For 11 crystals that contain niobium, the table gives mean nearest-neighbour distance and density. The values come from PBEsol calculations that I run in GPAW. No calculation goes into the mean atomic mass. The formula fixes it.

| crystal | mean nearest-neighbour distance (Å) | mean atomic mass (u) | density (g/cm³) |
|---|---|---|---|
| ScNb3 (P2/m) | 2.8106 | 81 | 7.3 |
| Ta3Nb3W2 (Pmmm) | 2.7965 | 149 | 14.5 |
| Nb3Te4 (P6_3/m) | 2.7799 | 113 | 7.5 |
| NbMo5 (Cmmm) | 2.6986 | 95 | 10.1 |
| Nb3Se4 (P6_3/m) | 2.5864 | 85 | 6.7 |
| Nb8Ni2SiSb (P422) | 2.5519 | 84 | 8.5 |
| Na2TaNbS6 (R3) | 2.4394 | 51 | 3.8 |
| Nb3AlC2 (P6_3/mmc) | 2.2883 | 55 | 6.9 |
| Hf2NbVC4 (Pmmm) | 2.2166 | 69 | 10.2 |
| YNbO4 (P-4m2) | 2.0832 | 41 | 6.1 |
| Sc2TaNbO8 (P2) | 1.9441 | 41 | 5.9 |

Sc2TaNbO8 has the smallest mean nearest-neighbour distance, 1.9441 Å, and ScNb3 the largest, 2.8106 Å. I see a tendency for the mean atomic mass to be higher in crystals whose mean nearest-neighbour distance is larger. Compare ScNb3 with NbMo5. The mean nearest-neighbour distance is 2.8106 Å for ScNb3 and 2.6986 Å for NbMo5. The mean atomic mass is 81 u and 95 u. So ScNb3 has the larger mean nearest-neighbour distance and yet the lower mean atomic mass. Na2TaNbS6 and Hf2NbVC4 break the trend too: Na2TaNbS6 has the larger mean nearest-neighbour distance (2.4394 Å against 2.2166 Å), yet its mean atomic mass of 51 u is lower than the 69 u of Hf2NbVC4. Compare ScNb3 and Ta3Nb3W2. Their mean nearest-neighbour distance is nearly equal, 2.8106 Å against 2.7965 Å, yet the mean atomic mass is 81 u for the one and 149 u for the other.

Calculations of this kind cannot show that all of these crystals can be made. Some of them exist only on paper.